The minimum direct gap, density and mean nearest-neighbour distance of crystals that contain indium

We look at the minimum direct gap, density and mean nearest-neighbour distance of 16 crystals that contain indium. The numbers are calculated, not measured. The method is PBEsol, and the program is SIESTA 5.4.2. The mean atomic mass is not a calculated result. It follows directly from the formula.

<table>
<tr><th>crystal</th><th>mean atomic mass (u)</th><th>minimum direct gap (eV)</th><th>density (g/cm³)</th><th>mean nearest-neighbour distance (Å)</th></tr>
<tr><td>CsRbInAgCl6 (F-43m)</td><td>65</td><td>0.8</td><td>3.94</td><td>2.768</td></tr>
<tr><td>ScInS3 (Cm)</td><td>51</td><td>1.0</td><td>3.96</td><td>2.522</td></tr>
<tr><td>InAlSb2 (Pmc2_1)</td><td>96</td><td>0.5</td><td>4.98</td><td>2.713</td></tr>
<tr><td>In5As2P3 (R3m)</td><td>82</td><td>0.2</td><td>5.05</td><td>2.580</td></tr>
<tr><td>GaInAsP (P3m1)</td><td>73</td><td>0.2</td><td>4.92</td><td>2.490</td></tr>
<tr><td>ScIn3O6 (Cm)</td><td>49</td><td>1.8</td><td>6.22</td><td>2.085</td></tr>
<tr><td>Cs2InAgCl6 (Fm-3m)</td><td>70</td><td>0.8</td><td>4.11</td><td>2.787</td></tr>
<tr><td>ZnIn2Se4 (I-4)</td><td>87</td><td>0.9</td><td>5.36</td><td>2.536</td></tr>
<tr><td>AlGaIn2AsP3 (Cm)</td><td>62</td><td>0.9</td><td>4.35</td><td>2.436</td></tr>
<tr><td>In2CdO4 (spinel)</td><td>58</td><td>1.0</td><td>6.80</td><td>2.203</td></tr>
<tr><td>Sc2InN3 (Immm)</td><td>41</td><td>1.6</td><td>5.81</td><td>2.225</td></tr>
<tr><td>Sr2TaInO6 (C2/m)</td><td>57</td><td>3.8</td><td>7.03</td><td>2.100</td></tr>
<tr><td>K2InAgF6 (Fm-3m)</td><td>41</td><td>1.4</td><td>3.97</td><td>2.323</td></tr>
<tr><td>LaInAu2O4 (C2/m)</td><td>89</td><td>1.3</td><td>8.67</td><td>2.083</td></tr>
<tr><td>AlIn3As2P2 (R3m)</td><td>73</td><td>0.4</td><td>4.70</td><td>2.534</td></tr>
<tr><td>Ga4InBN6 (P3m1)</td><td>41</td><td>0.8</td><td>6.00</td><td>1.872</td></tr>
</table>

Of all crystals in the table, Cs2InAgCl6 has the largest mean nearest-neighbour distance, at 2.787 Å. The smallest mean nearest-neighbour distance belongs to Ga4InBN6, at 1.872 Å. The mean nearest-neighbour distance and the density tend to move in opposite directions. A larger mean nearest-neighbour distance mostly comes with a lower density. In5As2P3 and K2InAgF6 do not fit the tendency. In5As2P3 has a larger mean nearest-neighbour distance (2.580 Å, against 2.323 Å for K2InAgF6). Its density is higher all the same (5.05 g/cm³, against 3.97 g/cm³). ScIn3O6 and LaInAu2O4 have nearly the same mean nearest-neighbour distance: 2.085 Å and 2.083 Å. Their density differs clearly: 6.22 g/cm³ against 8.67 g/cm³.